## Band gaps for crystals of two elements

VASP 6.6.1 calculations with HSE03 gave the band gaps of the 12 crystals of two elements tabulated below. All calculations use structures relaxed earlier with r2SCAN+D3(BJ). The formula, not the calculation, gives the mean atomic mass.

```
crystal            band gap (eV)  mean atomic mass (u)
ZrSe2 (P2_1/c)              0.82                  83.1
MgSe2 (Pa-3)                2.46                  60.7
BeS (NiAs type)             2.04                  20.5
ZrSe2 (I4_1/amd)            0.30                  83.1
TaS2 (R-3m)                 0.00                  81.7
MgI2 (CdI2 type)            4.24                  92.7
ScCl3 (R-3)                 4.90                  37.8
MgSe2 (CdI2 type)           0.00                  60.7
TiTe2 (CdI2 type)           0.00                 101.0
MgSe2 (P6_3/mmc)            0.00                  60.7
ZnSe (P4/nmm)               2.52                  72.2
Tl2O (R-3m)                 0.92                 141.6
```

Knowing the band gap says little here about the mean atomic mass.